# Crystals of four elements and their maximum atomic spin moment, formation energy and volume per atom

The table below lists the maximum atomic spin moment, formation energy and volume per atom of 7 crystals of four elements, all calculated at the PBE+U level with VASP.

| crystal | structure | max. spin moment of an atom (μB) | formation energy (eV/atom) | volume per atom (Å³) |
|---|---|---|---|---|
| LaMnTeO6 | Cc | 3.9 | -2.43 | 13.95 |
| NbCo2OsO7 | Cc | 2.7 | -1.75 | 13.15 |
| Ba2GdSbO6 | Fm-3m | 6.8 | -3.07 | 15.74 |
| RbLi7Co2O6 | C2/m | 2.6 | -1.82 | 11.67 |
| MnCuAgO3 | Pnna | 4.0 | -1.07 | 12.09 |
| BaSr2VO5 | I4/mcm | 0.9 | -2.97 | 16.22 |
| Na2CoNiO4 | Pc | 3.2 | -1.39 | 13.87 |

No crystal in the table exceeds MnCuAgO3 in formation energy (-1.07 eV/atom), and none falls below Ba2GdSbO6 (-3.07 eV/atom). On the whole, crystals with a larger volume per atom have a lower formation energy, though the tendency is not without exceptions. Compare Na2CoNiO4 with RbLi7Co2O6: the volume per atom is larger for Na2CoNiO4 (13.87 Å³, against 11.67 Å³), whereas the formation energy is higher (-1.39 eV/atom, against -1.82 eV/atom). LaMnTeO6 and Na2CoNiO4 have almost the same volume per atom (13.95 Å³ and 13.87 Å³), but clearly different formation energies: -2.43 eV/atom and -1.39 eV/atom. For the other crystals the mean formation energy is -2.39 eV/atom, while for the 3 that contain cobalt it is -1.65 eV/atom.